The following table gives formation energy, band gap and volume per atom for 13 crystals of space group C2/c. The values were obtained from LDA calculations performed with CP2K.

```
crystal    formation energy (eV/atom)  band gap (eV)  volume per atom (Å³)
CO2                            -1.082            7.0                   7.4
ZrTi2N3                        -2.205            0.0                  10.0
Al2Ge2O7                       -2.573            3.9                  11.1
Ga2Ge2O7                       -1.993            3.0                  11.6
CaSiSnO5                       -2.773            3.7                  11.8
Sc2Ge2O7                       -2.880            4.6                  11.9
CaGeSnO5                       -2.362            2.9                  12.3
TiSiGe                         -0.537            0.0                  14.3
BiSbN2F2                       -0.787            1.6                  14.4
SnO2                           -1.534            1.3                  15.6
SiGe                            0.147            0.0                  18.8
Na3BS3                         -1.044            2.3                  19.3
SnPb2TeS2                      -0.444            0.0                  26.5
```

The highest formation energy in the table belongs to SiGe (0.147 eV/atom). The lowest belongs to Sc2Ge2O7 (-2.880 eV/atom). The table shows band gap and formation energy moving in opposite directions: where the band gap is larger, the formation energy is mostly lower. CO2 and CaGeSnO5 run against this tendency. The band gap of CO2 is larger (7.0 eV against 2.9 eV), yet its formation energy is higher (-1.082 eV/atom against -2.362 eV/atom). Na3BS3 and ZrTi2N3 also do not follow the trend. The band gap is larger for Na3BS3 (2.3 eV) than for ZrTi2N3 (0.0 eV), while the formation energy of Na3BS3 (-1.044 eV/atom) is higher than that of ZrTi2N3 (-2.205 eV/atom). Of the crystals listed, 7 contain oxygen. Their mean formation energy is -2.171 eV/atom, while that of the others is -0.812 eV/atom. Measured band gaps are usually larger than those calculated with LDA.